# Minimum direct gaps in crystals that contain indium

The minimum direct gaps of 17 crystals that contain indium were calculated with PBE in FLEUR and are tabulated below. The crystal structures were relaxed beforehand with PBEsol. The column for mean atomic mass reflects the formula alone, not the calculations.

```
crystal    structure  minimum direct gap (eV)  mean atomic mass (u)
NaInCl4         R-3m                     2.44                  46.6
ScInO3          P3m1                     2.26                  41.6
InS             Pnnm                     1.59                  73.4
YAl2InN4        P2/m                     1.54                  39.2
In2CdS4       spinel                     1.42                  67.2
InAlN2        Pmc2_1                     1.40                  42.5
ScInCdO4         R3m                     1.35                  48.0
ScInCu2O4       C2/m                     1.29                  43.9
AlIn2N3         C2/c                     1.25                  49.8
Sc3In2N5        R-3m                     1.24                  43.5
In2O3           Ia-3                     1.12                  55.5
LaIn2N3        P-3m1                     0.99                  68.4
Al2InAs3        P3m1                     0.87                  65.6
InCuO2          R-3m                     0.76                  52.6
ScIn3N4         P3m1                     0.63                  55.7
Ga2InB2P5      I-4m2                     0.45                  43.1
YSc3InN5        I4mm                     0.18                  40.9
```

The minimum direct gap of these crystals shows no clear dependence on their mean atomic mass. YSc3InN5 has the smallest minimum direct gap (0.18 eV), and NaInCl4 the largest (2.44 eV). The mean atomic mass of InAlN2 (42.5 u) is close to that of Ga2InB2P5 (43.1 u), while the minimum direct gap is 1.40 eV and 0.45 eV respectively.